Below are the lattice parameter a, density, density of states near the Fermi level and Fermi velocity for 9 crystals with the fluorite structure, calculated with LAK as implemented in VASP.

| crystal | a (Å) | density (g/cm³) | DOS within 0.2 eV of the Fermi level (states/eV per atom) | mean Fermi velocity (×10⁵ m/s) |
|---|---|---|---|---|
| CaSi2 | 6.662 | 2.16 | 0.43 | 6.02 |
| PdSi2 | 5.816 | 5.49 | 0.29 | 8.19 |
| SbO2 | 5.272 | 6.97 | 0.48 | 3.76 |
| TiH2 | 4.445 | 3.77 | 0.56 | 1.96 |
| TiSi2 | 5.972 | 3.24 | 1.10 | 3.61 |
| NiW2 | 5.813 | 14.42 | 1.22 | 3.81 |
| PtSn2 | 6.552 | 10.21 | 0.29 | 9.73 |
| NiSi2 | 5.419 | 4.79 | 0.27 | 6.67 |
| CoSi2 | 5.344 | 5.01 | 0.33 | 7.72 |

Crystals with a higher density of states near the Fermi level tend to have a lower Fermi velocity, though the trend is not strict. This does not hold for NiW2 and TiH2: the density of states near the Fermi level of NiW2 is higher (1.22 states/eV per atom compared with 0.56 states/eV per atom), but its Fermi velocity is higher, 3.81 ×10⁵ m/s against 1.96 ×10⁵ m/s. NiW2 has the highest density of states near the Fermi level in the table at 1.22 states/eV per atom, while NiSi2 has the lowest at 0.27 states/eV per atom.